## Computed effective hole mass and effective electron mass of crystals that contain sulfur

The effective hole mass and effective electron mass in the following table are calculated values. They were obtained with optB88-vdW in CP2K 2026.2 for 12 crystals that contain sulfur. The crystal structures were relaxed beforehand with r2SCAN+D3(BJ), a different method from the one used for these calculations.

```json
[
  {"crystal": "Sb2S2O", "structure": "C2/m", "hole mass (mₑ)": 1.43, "electron mass (mₑ)": 0.380},
  {"crystal": "HfSnS4", "structure": "P-3m1", "hole mass (mₑ)": 0.88, "electron mass (mₑ)": 0.459},
  {"crystal": "W3MoTe2S6", "structure": "Pm", "hole mass (mₑ)": 0.89, "electron mass (mₑ)": 0.663},
  {"crystal": "Zr2HfS6", "structure": "P-3m1", "hole mass (mₑ)": 0.78, "electron mass (mₑ)": 0.650},
  {"crystal": "HfS2", "structure": "CdI2 type", "hole mass (mₑ)": 0.79, "electron mass (mₑ)": 0.606},
  {"crystal": "W2TeSe2S", "structure": "Cm", "hole mass (mₑ)": 0.93, "electron mass (mₑ)": 0.516},
  {"crystal": "HfSn2SeS5", "structure": "P3m1", "hole mass (mₑ)": 0.54, "electron mass (mₑ)": 0.492},
  {"crystal": "WMo3Se2S6", "structure": "Imm2", "hole mass (mₑ)": 0.79, "electron mass (mₑ)": 0.644},
  {"crystal": "Zr2PtSnS8", "structure": "C2/m", "hole mass (mₑ)": 0.66, "electron mass (mₑ)": 0.592},
  {"crystal": "VReMo2S8", "structure": "Imm2", "hole mass (mₑ)": 0.87, "electron mass (mₑ)": 0.742},
  {"crystal": "W3Se2S4", "structure": "Cm", "hole mass (mₑ)": 0.73, "electron mass (mₑ)": 0.580},
  {"crystal": "ZrHfSn2S8", "structure": "Pm", "hole mass (mₑ)": 0.71, "electron mass (mₑ)": 0.737}
]
```

With 0.742 mₑ, the effective electron mass of VReMo2S8 is the largest in this table. The effective electron mass of Sb2S2O, 0.380 mₑ, is the smallest. In this table, the effective hole mass and the effective electron mass show no clear relation.